The table lists the effective hole mass, density and volume per atom of 6 crystals that contain lanthanum, calculated with PBEsol+D3 in SIESTA 5.4.2. The mean atomic mass requires no calculation, as the formula determines it. Calculations of this kind do not establish whether all of these crystals can be synthesised, and some exist only on paper.

\begin{tabular}{lrrrrr}
\hline
crystal & structure & hole mass (mₑ) & mean atomic mass (u) & density (g/cm³) & volume per atom (Å³) \\
\hline
LaAlSe3 & R-3c & 0.31 & 81 & 5.7 & 23.45 \\
LaAlS3 & R-3c & 0.45 & 52 & 4.3 & 20.03 \\
La2SO2 & P-3m1 & 1.57 & 68 & 5.9 & 19.10 \\
LaB2BrO4 & P-1 & 1.44 & 38 & 4.7 & 13.52 \\
KLaSn2O6 & I-42m & 1.29 & 51 & 6.3 & 13.39 \\
La2B4BrClO8 & P1 & 1.97 & 35 & 4.4 & 13.24 \\
\hline
\end{tabular}

The largest effective hole mass belongs to La2B4BrClO8 (1.97 mₑ), the smallest to LaAlSe3 (0.31 mₑ). In most cases, the volume per atom is smaller where the effective hole mass is larger. The trend does not hold for La2SO2 and KLaSn2O6. Although the effective hole mass of La2SO2 is larger (1.57 mₑ versus 1.29 mₑ), its volume per atom, 19.10 Å³, is larger than that of KLaSn2O6, 13.39 Å³.